The maximum gap near the Fermi level and maximum atomic spin moment of point defects in crystals that contain magnesium

The table collects calculated maximum gap near the Fermi level and maximum atomic spin moment for 9 point defects in crystals that contain magnesium. The method was HSE06@PBE, and the program GPAW. The calculations use structures that had previously been relaxed with r2SCAN.

```
crystal      crystal structure                                     defect  max. gap near the Fermi level (eV)  max. spin moment of an atom (μB)
Mg2SiSnN4                   Pc  N vacancy (site 1 of 4), cell of 31 atoms                                1.28                               0.1
Mg2Cd2Te3Se                 C2                                   5.56% Sb                                1.16                               0.2
K2BaMgP2O8               P-3m1                 Sn-doped, cell of 42 atoms                                3.65                               0.3
Mg2SeS                     R3m           H interstitial, cell of 33 atoms                                1.64                               0.2
MgAl2H8                      –        Al vacancy, sheet, cell of 43 atoms                                2.84                               0.3
Mg2ZnCdS2O2                 Pm                                    12.5% N                                1.41                               0.2
MgSe2                     Pa-3                 Br-doped, cell of 24 atoms                                1.38                               0.3
MgZnO2                    R-3m           F interstitial, cell of 29 atoms                                3.11                               0.3
MgSiAs2                  I-42d                 Ge-doped, cell of 32 atoms                                0.79                               0.1
```

The largest maximum gap near the Fermi level in the table belongs to Sn-doped K2BaMgP2O8, at 3.65 eV, and the smallest to Ge-doped MgSiAs2, at 0.79 eV. Crystals with a larger maximum atomic spin moment mostly have a larger maximum gap near the Fermi level as well. Compare Br-doped MgSe2 with the H interstitial in Mg2SeS. The maximum atomic spin moment of Br-doped MgSe2 is 0.3 μB, that of the H interstitial in Mg2SeS 0.2 μB, and yet the maximum gap near the Fermi level of Br-doped MgSe2 (1.38 eV) is smaller than that of the H interstitial in Mg2SeS (1.64 eV). Among the crystals listed, 3 contain oxygen. Their maximum gap near the Fermi level averages 2.72 eV, compared with 1.51 eV for the others.